### Point defects in crystals that contain carbon: distance to the site's neighbours and change in volume per atom

Here are the distance to the site's neighbours and change in volume per atom for 14 point defects in crystals that contain carbon. All values were calculated with PBEsol, using VASP 6.6.1.

```
crystal	crystal structure	defect	mean distance to neighbours (Å)	change in volume (%)
Ti2C	I4_1/amd	P-doped, cell of 24 atoms	2.31	3.844
Zr6CN5	C2/m	6.67% As	2.49	3.639
Hf4C3N	Pm-3m	Se-doped, cell of 32 atoms	2.49	3.602
Ti4C3N	Pm-3m	Cl-doped, cell of 32 atoms	2.34	3.246
SiC5	P3m1	Al-doped, +0.75% biaxial strain in the (0001) plane, cell of 54 atoms	1.88	1.562
Mo2C	Pbcn	25% B	2.14	1.157
TiTaCN	R3m	25% O	2.27	0.707
SnC	zinc blende	12.5% N	2.20	0.380
TiTaAlC	P-3m1	25% Nb	2.18	0.321
Nb2Cr2CN	P4mm	Ta-doped, cell of 24 atoms	2.17	-0.016
Si4SnC5	R3m	N-doped, cell of 40 atoms	1.95	-0.414
Ta3Nb2C5	C2/m	11.1% W	2.21	-0.455
TaSi2C3	P3m1	Al-doped, cell of 24 atoms	2.01	-1.471
TaSiC2	P3m1	11.1% B	1.77	-1.734
```

Of all the crystals here, P-doped Ti2C has the largest change in volume per atom (3.844 %), while TaSiC2 with 11.1% B has the smallest (-1.734 %). On the whole, the distance to the site's neighbours tends to be larger where the change in volume per atom is larger. Compare Al-doped SiC5 and Ta3Nb2C5 with 11.1% W: the change in volume per atom is larger for Al-doped SiC5 (1.562 %, against -0.455 %), but the distance to the site's neighbours is smaller (1.88 Å, against 2.21 Å). The 5 crystals that contain tantalum have a mean change in volume per atom of -0.526 %, the others one of 1.889 %.